The 12 crystals that contain magnesium in this table are compared by mean nearest-neighbour distance, band gap, formation energy and density. The calculations used PBE and were run in VASP 6.6.1.

```
crystal,mean nearest-neighbour distance (Å),band gap (eV),formation energy (eV/atom),density (g/cm³)
La2MgIn9 (P-3m1),3.3093,0.000,-0.318,6.8
Mg6HgSn (P4/mmm),3.1332,0.000,-0.136,4.4
Mg2Sn2TeSe2S (Pmmm),2.8679,0.000,-0.677,4.9
Mg4Zn4Te5Se3 (Pm),2.6123,1.170,-0.741,4.4
Mg4Te2SeS (Pm),2.5902,1.543,-1.060,3.3
Mg3CdN (Pm-3m),2.3651,0.000,-0.337,4.0
MgSnO2 (P-6m2),2.2620,0.000,-1.504,4.5
Mg3Mn2Cd3O8 (Pmm2),2.1778,0.000,-1.675,5.8
Mg4MnO5 (R-3m),2.1373,0.907,-2.429,3.9
MgTeO (R3),2.1248,0.424,-1.250,5.3
Mg2Cd3O5 (R3m),2.0956,0.174,-1.607,5.1
MgIn2N2F2 (F-43m),2.0944,0.000,-0.906,5.0
```

- Of the crystals listed, La2MgIn9 has the largest mean nearest-neighbour distance, 3.3093 Å, and MgIn2N2F2 has the smallest, 2.0944 Å.
- Crystals with a higher formation energy tend to have a larger mean nearest-neighbour distance.
- The tendency does not hold for MgIn2N2F2 and Mg3Mn2Cd3O8. The formation energy of MgIn2N2F2, -0.906 eV/atom, is higher than that of Mg3Mn2Cd3O8, -1.675 eV/atom, but its mean nearest-neighbour distance, 2.0944 Å, is smaller than the 2.1778 Å of Mg3Mn2Cd3O8.

A calculated result does not establish that a crystal can be made, and some of the crystals considered here exist only on paper.